We begin with a table of 14 films with (11-20) faces, giving the minimum direct gap, ionisation energy and electron affinity of each as calculated with PW91 in the program VASP 6.6.1. It should be borne in mind that the atomic positions and cell shapes come from a prior relaxation with PBE.

```
crystal           crystal structure             film  minimum direct gap (eV)  ionisation energy (eV)  electron affinity (eV)
Si2Sn(11-20)                   P3m1  6.2 Å, H-capped                     1.48                     4.9                     3.4
SiC2(11-20)                    P3m1            5.9 Å                     0.53                     5.1                     4.7
ZnSnO3(11-20)                   R3c           10.7 Å                     0.85                     7.0                     6.2
GaInSbAs(11-20)                 R3m            6.6 Å                     0.48                     4.8                     4.5
LiNbO3(11-20)                   R3c           10.4 Å                     3.15                     6.7                     3.6
LiAlO2(11-20)                  R-3m           12.7 Å                     3.58                     5.9                     2.3
Hg2PBr(11-20)                   R3m            6.5 Å                     1.86                     5.8                     4.0
Si5C(11-20)                    P3m1            3.6 Å                     0.77                     5.1                     4.5
SnPb2SeS2(11-20)               P3m1            8.5 Å                     1.33                     4.5                     3.4
Li2TaSbO6(11-20)                R-3            7.8 Å                     2.09                     7.2                     5.1
CaCd2As2(11-20)               P-3m1            8.9 Å                     0.40                     4.3                     3.9
ZnCdTe2(11-20)                  R3m            9.0 Å                     1.54                     5.3                     3.8
ZnCdO2(11-20)                   R3m            6.9 Å                     0.92                     5.8                     4.9
TiSiC2(11-20)                  P3m1            8.0 Å                     0.71                     4.2                     3.5
```

The minimum direct gap and the ionisation energy broadly rise together: the crystals with a larger minimum direct gap are, for the most part, those with a higher ionisation energy. Compare ZnCdTe2(11-20) with ZnSnO3(11-20): ZnCdTe2(11-20) has the larger minimum direct gap, 1.54 eV as against 0.85 eV, and yet its ionisation energy (5.3 eV) is lower than that of ZnSnO3(11-20) (7.0 eV). Of the crystals listed, 3 contain lithium. Their mean minimum direct gap is 2.94 eV, against 0.99 eV for the others.